### Calculated density of states near the Fermi level and maximum atomic spin moment of point defects in crystals that contain cobalt

The table below lists the density of states near the Fermi level and maximum atomic spin moment of 6 point defects in crystals that contain cobalt. All values were calculated with HSE06 using the unnamed plane-wave code. The crystal structures were relaxed beforehand with r2SCAN, a different method from the one used for these values.

| crystal | crystal structure | defect | DOS within 0.4 eV of the Fermi level (states/eV per atom) | max. spin moment of an atom (μB) |
|---|---|---|---|---|
| CoPdO2 | R-3m | Co-on-Pd antisite, cell of 28 atoms | 0.096 | 2.52 |
| NbCo4Pt | F-43m | Pt-on-Co antisite, cell of 24 atoms | 0.365 | 2.15 |
| Co | fcc | In-doped, cell of 27 atoms | 0.356 | 2.00 |
| Al6Co3NiRu2 | Pmmm | Al-on-Co antisite (site 1 of 2), cell of 24 atoms | 0.194 | 1.46 |
| NbAlCo2 | Heusler | Al vacancy, cell of 31 atoms | 0.411 | 1.44 |
| Co9Ge4B2 | I-42m | B interstitial, cell of 31 atoms | 0.170 | 1.39 |

For these crystals the density of states near the Fermi level does not follow the maximum atomic spin moment in any clear way. Of all the crystals listed, the Al vacancy in NbAlCo2 has the highest density of states near the Fermi level, at 0.411 states/eV per atom. The lowest density of states near the Fermi level belongs to the Co-on-Pd antisite in CoPdO2, at 0.096 states/eV per atom.